Calculated Young's modulus, maximum zone-centre phonon frequency without LO shift, volume per atom and Debye temperature for crystals of space group P3m1

For 14 crystals of space group P3m1 we calculated the Young's modulus, maximum zone-centre phonon frequency without LO shift, volume per atom and Debye temperature with PET-MAD-S 1.6, using UPET 0.3.1, and the results are collected in the table below.

```
crystal     Young's modulus (GPa)  max. phonon at Γ, no LO shift (cm⁻¹)  volume per atom (Å³)  elastic Debye temperature (K)
HgGeBi2                     21.96                                 195.8                 35.93                         101.09
MgBeHg2Te4                  39.58                                 458.0                 31.85                         163.40
MgZnPbS3                    40.59                                 314.0                 19.94                         202.17
Mg5HgTe3S3                  43.24                                 377.8                 28.44                         223.09
CdSnPbTe3                   44.41                                 125.7                 31.81                         161.36
SiSn2Pb                     47.22                                 311.9                 32.65                         179.99
AgAuPd2Sn                   52.42                                 192.6                 19.00                         163.18
Zn5CdTe5S                   56.83                                 303.3                 28.01                         218.60
MgZn6HgS8                   72.25                                 404.3                 20.73                         303.09
Si5GeSn2                    90.28                                 472.2                 23.59                         345.02
Ga3SbAsP                    95.62                                 343.2                 23.88                         315.95
YAlN2                      116.42                                 742.3                 14.32                         440.31
HfNbSi                     123.26                                 407.8                 18.98                         287.58
AlWCN                      239.78                                 738.4                 11.72                         482.24
```

The highest Debye temperature in the table belongs to AlWCN, at 482.24 K, while HgGeBi2 has the lowest, at 101.09 K. The Young's modulus and the Debye temperature broadly rise together: a higher Young's modulus usually comes with a higher Debye temperature. AgAuPd2Sn and MgZnPbS3 run against this tendency. Although the Young's modulus of AgAuPd2Sn is higher, 52.42 GPa as against 40.59 GPa, its Debye temperature (163.18 K) is lower than that of MgZnPbS3 (202.17 K).

Calculations of this kind do not show whether all of these crystals can be made, and some of them exist only on paper.